The table lists the band gaps of 9 crystals that contain lead, calculated with HSE06@PBE in GPAW 26.7.0. Structural relaxation was performed with r2SCAN before the property calculations. Mean atomic masses are derived from the formulae and do not result from the calculations.

| crystal | structure | band gap (eV) | mean atomic mass (u) |
|---|---|---|---|
| SrZrSnPbO6 | F-43m | 4.77 | 60 |
| ZrSnPb2O6 | R3m | 4.37 | 72 |
| La2HfPbO6 | R-3 | 3.57 | 76 |
| CaSn2PbO6 | Pmm2 | 3.12 | 58 |
| Pb2OF2 | Cmmm | 2.27 | 94 |
| Cs2CdPbCl6 | P4/mmm | 2.00 | 80 |
| Cs4SnPb3Br12 | Im-3m | 1.77 | 112 |
| CdPbTeSe | P3m1 | 1.17 | 132 |
| Pb4SeS3 | C2/m | 0.78 | 125 |

- The data show a general trend of band gap falling with increasing mean atomic mass.
- ZrSnPb2O6 deviates from this trend: its mean atomic mass (72 u) exceeds that of CaSn2PbO6 (58 u), yet its band gap (4.37 eV) is larger than that of CaSn2PbO6 (3.12 eV).
- The 5 crystals that contain oxygen have a mean band gap of 3.62 eV, against 1.43 eV for the remainder.
- The band gap ranges from 0.78 eV for Pb4SeS3 to 4.77 eV for SrZrSnPbO6.

Whether each of these crystals can be made is not addressed by calculations of this kind, and some exist only in computation.